Crystals of space group F-43m compared by shear modulus, Poisson's ratio and maximum zone-centre phonon frequency without LO shift

For 10 crystals of space group F-43m, shear modulus, Poisson's ratio and maximum zone-centre phonon frequency without LO shift were computed using LDA in VASP, and the results are collected below.

| crystal | shear modulus (GPa) | Poisson's ratio | max. phonon at Γ, no LO shift (cm⁻¹) |
|---|---|---|---|
| Zn4SeO7 | 30.49 | 0.4025 | 676.9 |
| Li2AlPd | 35.62 | 0.3086 | 447.6 |
| Zn4WO7 | 36.46 | 0.4012 | 814.2 |
| MgZrTlIr | 36.55 | 0.3859 | 283.5 |
| NbNiWMo | 43.94 | 0.4210 | 230.3 |
| AlNiWMo | 66.62 | 0.3729 | 317.9 |
| FeCoRuSi | 103.06 | 0.3304 | 322.1 |
| TaMnAlIr | 130.24 | 0.2914 | 318.5 |
| Be5Pd | 146.37 | 0.1550 | 879.0 |
| Be5Co | 146.76 | 0.1558 | 1010.3 |

Broadly, where the shear modulus is higher, the Poisson's ratio is lower. Compare NbNiWMo with Li2AlPd. The shear modulus of NbNiWMo is 43.94 GPa, that of Li2AlPd 35.62 GPa, and yet the Poisson's ratio of NbNiWMo (0.4210) is higher than that of Li2AlPd (0.3086). Whether each crystal can actually be made is not settled by these calculations. Some are only on paper.